Calculations with PBEsol in SIESTA 5.4.2 supplied the density of states near the Fermi level and Fermi velocity for the 6 crystals of the Cu3Au type that contain silver listed here. The geometries were not optimised in these calculations but taken from an earlier relaxation with r2SCAN. Mean atomic masses follow from the chemical formulas and are therefore not computed quantities.

```
crystal  mean atomic mass (u)  DOS within 0.2 eV of the Fermi level (states/eV per atom)  mean Fermi velocity (×10⁵ m/s)
TaAg3                     126                                                       1.82                             2.2
VAg3                       94                                                       0.71                             3.6
V3Ag                       65                                                       1.67                             2.3
NbAg3                     104                                                       2.14                             1.9
HfAg3                     126                                                       1.18                             3.3
Ag3W                      127                                                       2.11                             1.8
```

The table points to an inverse tendency: the Fermi velocity mostly declines as the density of states near the Fermi level grows. The trend fails for NbAg3 against Ag3W: NbAg3 leads in density of states near the Fermi level (2.14 states/eV per atom against 2.11 states/eV per atom), but its Fermi velocity is higher (1.9 ×10⁵ m/s against 1.8 ×10⁵ m/s). The spread in Fermi velocity is bounded by Ag3W, at 1.8 ×10⁵ m/s, and VAg3, at 3.6 ×10⁵ m/s.